For 13 crystals of space group C2/m, band gaps were calculated with LDA, using GPAW. The table gives the results. These calculations used structures already relaxed with PBE+D3(BJ). Mean atomic masses come from the formulas, not from the calculations.

| crystal | band gap (eV) | mean atomic mass (u) |
|---|---|---|
| LiPH2O2 | 4.832 | 11.99 |
| LuCl3 | 4.506 | 70.33 |
| SeO3 | 1.949 | 31.74 |
| ScAuBr4 | 0.655 | 93.59 |
| MoTeSe | 0.600 | 100.84 |
| NbSe2Br2 | 0.511 | 82.13 |
| HfSn2S6 | 0.288 | 67.59 |
| Sb6Te8S | 0.000 | 118.89 |
| NbSn2Se6 | 0.000 | 89.35 |
| Sb4As3Br3 | 0.000 | 95.15 |
| Zr2HfSe6 | 0.000 | 92.75 |
| HfPtTe4 | 0.000 | 147.33 |
| Sb2Te2S | 0.000 | 106.16 |

Mostly, the band gap is smaller in crystals whose mean atomic mass is higher. Against the trend, MoTeSe has a higher mean atomic mass than NbSn2Se6, 100.84 u against 89.35 u, and a band gap that is larger, 0.600 eV against 0.000 eV. Calculated with LDA, band gaps are mostly smaller than measured.